Crystals that contain zirconium and their formation energy, density, volume per atom and minimum direct gap

Each row of the table is one of 7 crystals that contain zirconium. The columns give the formation energy, density, volume per atom and minimum direct gap from PBE calculations. VASP was used for all of them.

| crystal | formation energy (eV/atom) | density (g/cm³) | volume per atom (Å³) | minimum direct gap (eV) |
|---|---|---|---|---|
| ZrHfTi2O8 (P-4m2) | -3.15 | 6.3 | 10.778 | 2.368 |
| NaLaZrHfO6 (F-43m) | -3.14 | 6.2 | 14.030 | 2.614 |
| Sc2ZrPbO6 (Pmn2_1) | -2.96 | 6.3 | 12.835 | 3.058 |
| Zr2HfSnO8 (P-4m2) | -2.96 | 7.2 | 11.611 | 2.404 |
| NaLuZr2O6 (Fm-3m) | -2.84 | 5.7 | 13.922 | 2.203 |
| Zr5SiN8 (F-43m) | -1.34 | 5.5 | 12.841 | 0.938 |
| ZrPbS3 (Pnma) | -1.15 | 5.2 | 25.173 | 1.360 |

Crystals with a larger minimum direct gap mostly have a higher density as well. This is a tendency, not a strict rule. Compare NaLaZrHfO6 with ZrHfTi2O8. The minimum direct gap of NaLaZrHfO6 is larger, 2.614 eV against 2.368 eV. But the density of NaLaZrHfO6 is lower, 6.2 g/cm³ against 6.3 g/cm³. The range of the minimum direct gap runs from 0.938 eV for Zr5SiN8 to 3.058 eV for Sc2ZrPbO6.